## Table of change in volume per atom, distance to the site's neighbours and density of states near the Fermi level for lead-doped crystals

For 13 lead-doped crystals, the table reports the change in volume per atom, distance to the site's neighbours and density of states near the Fermi level as calculated with PBEsol in VASP.

\begin{tabular}{lrrrrr}
\hline
crystal & crystal structure & defect & change in volume (\%) & mean distance to neighbours (Å) & DOS within 0.4 eV of the Fermi level (states/eV per atom) \\
\hline
MgIn2 & I4/mmm & Pb-doped, cell of 27 atoms & 2.1 & 3.272 & 0.437 \\
Na3In2Ag & Fd-3m & Pb-doped, cell of 24 atoms & 1.3 & 3.202 & 0.343 \\
LuAl3 & P6\_3/mmc & Pb-doped, cell of 24 atoms & 2.8 & 3.027 & 0.360 \\
MgCu4Sn & F-43m & Pb-doped, cell of 24 atoms & 0.9 & 2.955 & 0.208 \\
Ti3Sb & Pm-3n & Pb-doped, cell of 32 atoms & 0.6 & 2.930 & 1.464 \\
Ti3Al5 & Pmmm & Pb-doped, cell of 32 atoms & 1.6 & 2.901 & 0.590 \\
SiSn & P3m1 & Pb-doped, cell of 24 atoms & 0.5 & 2.822 & 0.187 \\
LiZn & Fd-3m & Pb-doped, cell of 32 atoms & 3.2 & 2.779 & 0.301 \\
Hf2SiAs3 & P-4m2 & Pb-doped, cell of 24 atoms & 2.5 & 2.776 & 0.295 \\
MgNi2Sb & Heusler & Pb-doped, cell of 32 atoms & 0.7 & 2.729 & 0.463 \\
AlNi2AuSb2 & R3m & Pb-doped, cell of 24 atoms & 0.8 & 2.596 & 0.416 \\
Zr3CN2 & P-3m1 & Pb-doped, cell of 24 atoms & 3.5 & 2.459 & 0.244 \\
InSnO4 & I-4m2 & Pb-doped, cell of 30 atoms & 1.6 & 2.158 & 1.097 \\
\hline
\end{tabular}

At 3.5 %, the change in volume per atom of Pb-doped Zr3CN2 is the largest in the table. The smallest change in volume per atom belongs to Pb-doped SiSn, with 0.5 %. The table reveals no clear link between the density of states near the Fermi level and the change in volume per atom.